# Calculated density of states near the Fermi level, mean nearest-neighbour distance and density of crystals of three elements

The table lists the density of states near the Fermi level, mean nearest-neighbour distance and density of 8 crystals of three elements, calculated with LDA in SIESTA.

\begin{tabular}{lrrrr}
\hline
crystal & structure & DOS within 0.2 eV of the Fermi level (states/eV per atom) & mean nearest-neighbour distance (Å) & density (g/cm³) \\
\hline
ZrTiSe4 & P-3m1 & 0.23 & 2.6043 & 5.73 \\
TaNbSe8 & P422 & 0.26 & 2.6041 & 6.80 \\
TiSn2Se6 & R-3 & 0.51 & 2.6041 & 5.96 \\
Cr2TeSe & P4mm & 0.88 & 2.4549 & 6.73 \\
Zn2Ni3Sn2 & C2/m & 0.44 & 2.4244 & 8.45 \\
TiPdSi2 & P2\_1/m & 0.33 & 2.4037 & 6.07 \\
V2CoSe4 & C2/m & 0.74 & 2.3893 & 7.12 \\
Ti6BC3 & Amm2 & 0.75 & 2.1380 & 5.34 \\
\hline
\end{tabular}

The mean nearest-neighbour distance and the density did not appear to be related in any clear way here. Zn2Ni3Sn2 had the highest density, 8.45 g/cm³, and Ti6BC3 the lowest, 5.34 g/cm³.